## Computed transverse speed of sound and electron–phonon coupling constant for crystals that contain aluminium

For 14 crystals that contain aluminium, we calculated the transverse speed of sound and electron–phonon coupling constant with PBEsol, using the unnamed plane-wave code, and the results are collected in the table below.

```
crystal                transverse speed of sound (km/s)  electron–phonon coupling λ
Al2Ru3Mo3 (R32)                                   3.169                        0.87
Ti2Al2Cu2PtIr (P-4m2)                             2.188                        0.65
Al2CuRh (P3m1)                                    2.783                        0.41
Al2RuMo5 (P-4m2)                                  3.732                        0.39
Al3Ag (P4/mmm)                                    2.987                        0.38
TaAl3Ru2 (P4mm)                                   3.493                        0.37
Al3NiCuRu (P4mm)                                  3.564                        0.32
HfTaAl4 (F-43m)                                   3.460                        0.31
Al2CuRu (P4/mmm)                                  3.623                        0.30
Al5Co (I4/mcm)                                    3.837                        0.26
ZrHf3Al2C2 (P3m1)                                 3.481                        0.22
HfTi3Al2C2 (P3m1)                                 4.463                        0.17
Nb2Al3Pt (P6_3/mmc)                               3.616                        0.14
Al2RhRu (Heusler)                                 3.948                        0.11
```

Of all the entries, HfTi3Al2C2 reaches the highest transverse speed of sound, 4.463 km/s, whereas Ti2Al2Cu2PtIr shows the lowest, 2.188 km/s. In general, the electron–phonon coupling constant is smaller where the transverse speed of sound is higher, although the trend is not strict. An exception is Al2RuMo5: its transverse speed of sound is higher than that of ZrHf3Al2C2 (3.732 km/s against 3.481 km/s), yet its electron–phonon coupling constant is larger (0.39 against 0.22). The mean transverse speed of sound is 3.040 km/s among the 4 crystals that contain copper and 3.619 km/s among the rest.